Calculations with HISS in the unnamed code provided the band gap and mean nearest-neighbour distance of the 10 crystals that contain selenium in the table.

```json
[
  {"crystal": "PtSe2 (Pa-3)", "band gap (eV)": 0.00, "mean nearest-neighbour distance (Å)": 2.51},
  {"crystal": "LiGa2AgSe4 (I-4)", "band gap (eV)": 2.83, "mean nearest-neighbour distance (Å)": 2.45},
  {"crystal": "BeSe (NiAs type)", "band gap (eV)": 1.33, "mean nearest-neighbour distance (Å)": 2.44},
  {"crystal": "Hf5Se4 (I4/m)", "band gap (eV)": 0.00, "mean nearest-neighbour distance (Å)": 2.74},
  {"crystal": "Ga2Ag2TeSe3 (C2)", "band gap (eV)": 1.83, "mean nearest-neighbour distance (Å)": 2.50},
  {"crystal": "ScZnCuSe3 (Cm)", "band gap (eV)": 2.65, "mean nearest-neighbour distance (Å)": 2.46},
  {"crystal": "NbSe (NiAs type)", "band gap (eV)": 0.00, "mean nearest-neighbour distance (Å)": 2.62},
  {"crystal": "HgSe (wurtzite)", "band gap (eV)": 0.21, "mean nearest-neighbour distance (Å)": 2.65},
  {"crystal": "GaCuSe2 (I-42d)", "band gap (eV)": 1.97, "mean nearest-neighbour distance (Å)": 2.41},
  {"crystal": "MgAg2SiSe4 (I-42m)", "band gap (eV)": 2.28, "mean nearest-neighbour distance (Å)": 2.41}
]
```

The mean nearest-neighbour distance tends to decrease as the band gap increases: crystals whose band gap is larger mostly have a smaller mean nearest-neighbour distance. One deviation concerns LiGa2AgSe4 and GaCuSe2: with 2.83 eV against 1.97 eV, LiGa2AgSe4 has the larger band gap, yet its mean nearest-neighbour distance, 2.45 Å, is larger than the 2.41 Å of GaCuSe2.